# Lattice parameter a and density of crystals of space group Im-3m that contain gallium

For this report, 7 crystals of space group Im-3m that contain gallium were studied. Their lattice parameter a and density, as calculated with PBEsol in GPAW, are shown in the table. Unlike the other columns, the mean atomic mass was not calculated in the runs but simply worked out from the formula.

\begin{tabular}{lrrr}
\hline
crystal & a (Å) & density (g/cm³) & mean atomic mass (u) \\
\hline
MnGa4 & 5.5352 & 6.537 & 66.8 \\
CrGa4 & 5.5913 & 6.287 & 66.2 \\
Ga4Cu & 5.6367 & 6.350 & 68.5 \\
Ga3Ir4Si & 6.0292 & 15.245 & 125.8 \\
AlGa3Ir4 & 6.0360 & 15.178 & 125.6 \\
HfGa4 & 6.1847 & 6.421 & 91.5 \\
AlGa3F12 & 7.5532 & 3.577 & 29.0 \\
\hline
\end{tabular}

There is a general tendency for the mean atomic mass and the density to rise together, so a higher mean atomic mass usually comes with a higher density. Ga4Cu and MnGa4 go against this tendency. Ga4Cu has the higher mean atomic mass of the two (68.5 u against 66.8 u), but its density (6.350 g/cm³) is lower than that of MnGa4 (6.537 g/cm³). Ga3Ir4Si has the highest density in the table (15.245 g/cm³), while the lowest density belongs to AlGa3F12 (3.577 g/cm³).